Calculations with PBEsol, performed in Quantum ESPRESSO 7.5, provide the formation energy and effective electron mass of 7 crystals of space group C2 that contain oxygen, which are shown in the table. The mean atomic mass is derived from the composition given by the formula, not from any calculation.

| crystal | mean atomic mass (u) | formation energy (eV/atom) | electron mass (mₑ) |
|---|---|---|---|
| BaTi2O5 | 39.1 | −3.207 | 1.000 |
| ScAlSi2O7 | 21.8 | −3.097 | 1.512 |
| Sc3InSi4O14 | 26.6 | −3.035 | 0.652 |
| ScGaSi2O7 | 25.7 | −2.828 | 0.634 |
| ScInSi2O7 | 29.8 | −2.804 | 0.525 |
| Li4YTaO6 | 32.8 | −2.708 | 0.829 |
| LiAl4Ag3O8 | 35.4 | −2.079 | 0.433 |

The largest effective electron mass in the table belongs to ScAlSi2O7 (1.512 mₑ), while LiAl4Ag3O8 has the smallest (0.433 mₑ). The effective electron mass and the formation energy tend to move in opposite directions: most crystals with a larger effective electron mass have a lower formation energy. Not every pair follows this rule. With 0.829 mₑ against 0.634 mₑ, Li4YTaO6 has a larger effective electron mass than ScGaSi2O7, but its formation energy is higher: −2.708 eV/atom compared with −2.828 eV/atom.

Calculations of this kind do not show whether all of these crystals can be made, and some of them exist only on paper.